We now look at 14 crystals of space group P6_3mc. Their elastic constant C33 and elastic constant C11, as given below, come from PBEsol calculations carried out in GPAW.

```
crystal  C33 (GPa)  C11 (GPa)
MgZnSe2         98      83.84
Li6ZnS4         76      60.42
ZrSiC2         248     273.89
KSnBi           28      42.67
SiC            545     493.12
NaHgP           38      97.36
LiTlGe          76      75.55
NaSnN           89     159.77
MoSiC2         450     377.65
NaSnSb          25      49.10
TaSiC2         350     394.36
CsSnAs          45      47.56
MgHgS2          92      82.45
VAlC2          179     293.79
```

For the elastic constant C11, the two extremes are SiC, at 493.12 GPa, and KSnBi, at 42.67 GPa. Crystals with a higher elastic constant C11 mostly have a higher elastic constant C33 as well, although this is a tendency rather than a strict rule. An exception appears with NaHgP and Li6ZnS4. The elastic constant C33 of NaHgP is lower (38 GPa, against 76 GPa for Li6ZnS4), even though NaHgP has the higher elastic constant C11 (97.36 GPa, against 60.42 GPa). Averaged over the 5 crystals that contain carbon, the elastic constant C11 is 366.56 GPa, compared with 77.64 GPa for the remaining crystals.